The following table collects maximum atomic spin moment and gap between filled and empty levels for 6 point defects in crystals that contain zinc. These are calculated values, obtained with DD-r2SCANH using the unnamed code. The crystal structures were relaxed beforehand with r2SCAN, a different method from the one used for these values.

| crystal | crystal structure | defect | max. spin moment of an atom (μB) | gap between filled and empty levels (eV) |
|---|---|---|---|---|
| Cu2ZnSnS4 | I-4 | Bi-doped, cell of 40 atoms | 0.1 | 0.018 |
| Ba2ZnAsN | P2_1/m | N interstitial, cell of 31 atoms | 0.2 | 1.271 |
| ZnO | wurtzite | Au-doped, cell of 36 atoms | 0.4 | 1.861 |
| Mg2ZnCd2S5 | Imm2 | As-doped, cell of 30 atoms | 0.4 | 1.610 |
| KZn2BBr2O3 | R32 | B vacancy, cell of 35 atoms | 0.9 | 2.697 |
| InGaZnO4 | R3m | V-doped, cell of 28 atoms | 1.7 | 3.570 |

The gap between filled and empty levels ranges from 0.018 eV for Bi-doped Cu2ZnSnS4 to 3.570 eV for V-doped InGaZnO4. Crystals with a larger maximum atomic spin moment tend to have a larger gap between filled and empty levels as well. If we take the 3 crystals that contain oxygen, their mean gap between filled and empty levels is 2.709 eV. For the remaining crystals it is 0.966 eV.